Crystals of space group R-3m: band gap, density and volume per atom

Calculations with HSE06, run in VASP 6.6.1, supplied the band gap, density and volume per atom of the 11 crystals of space group R-3m collected in the table below. The mean atomic mass listed in the table is not a result of the calculations. It follows directly from the chemical formula.

| crystal | band gap (eV) | density (g/cm³) | mean atomic mass (u) | volume per atom (Å³) |
|---|---|---|---|---|
| BaSrTe2 | 2.35 | 4.9 | 120.04 | 40.5 |
| Sr2TeS | 2.43 | 4.3 | 83.72 | 32.2 |
| MgHgS2 | 2.61 | 4.9 | 72.25 | 24.3 |
| AlAgSe2 | 1.82 | 5.2 | 73.20 | 23.3 |
| AuIrSe2 | 1.57 | 10.2 | 136.78 | 22.3 |
| KN3 | 5.39 | 1.6 | 20.28 | 20.9 |
| AuIrS2 | 2.11 | 9.8 | 113.33 | 19.2 |
| AlCuS2 | 2.55 | 3.5 | 38.66 | 18.6 |
| InAgO2 | 1.64 | 7.1 | 63.67 | 14.9 |
| HgCN2 | 1.80 | 7.0 | 60.15 | 14.2 |
| ScAgO2 | 3.56 | 5.5 | 46.21 | 13.9 |

- Of all the crystals listed, KN3 has the largest band gap, namely 5.39 eV, and AuIrSe2 the smallest, namely 1.57 eV.
- As a rule, crystals with a higher density here have a smaller band gap, though the pattern is not without exceptions.
- The comparison between ScAgO2 and Sr2TeS breaks the pattern. The density is 5.5 g/cm³ for ScAgO2 and 4.3 g/cm³ for Sr2TeS, but the band gap of ScAgO2, 3.56 eV, is larger than the 2.43 eV found for Sr2TeS.